# Crystals of two elements: density and volume per atom

Here we compare 13 crystals of two elements. We calculate their density and volume per atom with LDA, using the unnamed code. The column of mean atomic mass needs no calculation. We read it off the formula.

```
crystal   structure  mean atomic mass (u)  density (g/cm³)  volume per atom (Å³)
IrSn2      fluorite                 143.2            11.39                  20.9
V3Pt     Cu3Au type                  87.0            10.94                  13.2
HfSi      CsCl type                 103.3            10.27                  16.7
CoSn2        I4/mcm                  98.8             9.48                  17.3
TiNi         P4/mmm                  53.3             7.08                  12.5
SnAs      rock salt                  96.8             7.05                  22.8
PbO2          I-42d                  79.7             7.03                  18.8
SnO          Pmn2_1                  67.4             6.47                  17.3
ZnO        P6_3/mmc                  40.7             6.21                  10.9
Na2Au        I4/mcm                  81.0             5.82                  23.1
TiO2           Pbcn                  26.6             4.48                   9.9
Mg2Sn         Fm-3m                  55.8             3.76                  24.7
LiF       CsCl type                  13.0             2.87                   7.5
```

Where the mean atomic mass is higher, the density tends to be higher too. Na2Au and TiNi break the tendency. The mean atomic mass is higher for Na2Au (81.0 u, against 53.3 u), while the density is lower for Na2Au (5.82 g/cm³, against 7.08 g/cm³). Although the atoms of Na2Au are heavier than those of TiNi, they occupy more space: 23.1 Å³ per atom compared with 12.5 Å³. Density is mean atomic mass over volume per atom, so this difference in volume makes Na2Au the less dense crystal. The trend fails for CoSn2 and V3Pt too. Here CoSn2 carries the higher mean atomic mass (98.8 u against 87.0 u), while the density of CoSn2, 9.48 g/cm³, is lower than the 10.94 g/cm³ of V3Pt. CoSn2 has heavier atoms, yet it is the less dense of the two. The reason is that its atoms take up more room, 17.3 Å³ against 13.2 Å³ for V3Pt. Density is the mean atomic mass divided by the volume per atom, so the extra volume outweighs the extra mass.